For 11 single layers, electron affinity and ionisation energy were calculated with LDA in GPAW and are tabulated below. The geometries come from an earlier r2SCAN+D3(BJ) relaxation.

\begin{tabular}{lrr}
\hline
crystal & electron affinity (eV) & ionisation energy (eV) \\
\hline
BiSbTeSe2 & 5.0 & 5.8 \\
Hf2Se3S & 5.3 & 5.9 \\
ZrSnS4 & 6.6 & 6.7 \\
AuBr & 3.6 & 5.5 \\
BeCl2 & 1.6 & 7.8 \\
ZrSn2S6 & 6.0 & 6.8 \\
Zr2HfTiSe8 & 5.5 & 5.7 \\
NbS2Br2 & 4.1 & 5.8 \\
ZrSn3Se8 & 6.0 & 6.1 \\
ZrHf2Se4S2 & 5.3 & 6.0 \\
YSbI6 & 3.6 & 6.3 \\
\hline
\end{tabular}

No clear link between the electron affinity and the ionisation energy appears here. BeCl2 shows the highest ionisation energy here (7.8 eV), while AuBr shows the lowest (5.5 eV).